For 6 crystals of space group Fm-3m that contain iodine, the table reports lattice parameter a and density as obtained from calculations with PBEsol. These calculations were carried out in SIESTA. The mean atomic mass requires no calculation beyond the formula of each crystal.

```
crystal	a (Å)	density (g/cm³)	mean atomic mass (u)
K2CuSbI6	11.5965	4.365	102.49
Cs2CuAsI6	11.4119	5.210	116.57
Cs2YAgI6	11.8699	4.861	122.40
Rb2PtI6	10.9743	5.666	125.27
Cs2PdI6	11.0215	5.624	125.96
LaI3	8.0892	6.521	129.90
```

The data show a tendency for the lattice parameter a and the density to move in opposite directions. A crystal with a larger lattice parameter a mostly has a lower density. A counterexample is found in Cs2YAgI6 and K2CuSbI6. With 11.8699 Å against 11.5965 Å, Cs2YAgI6 has the larger lattice parameter a. With 4.861 g/cm³ against 4.365 g/cm³, its density is still higher than that of K2CuSbI6. LaI3 shows the highest density in the table, with 6.521 g/cm³. K2CuSbI6 lies at the other end, with 4.365 g/cm³. Whether every crystal listed here can be synthesised is not settled by such calculations. Some are known only from theory.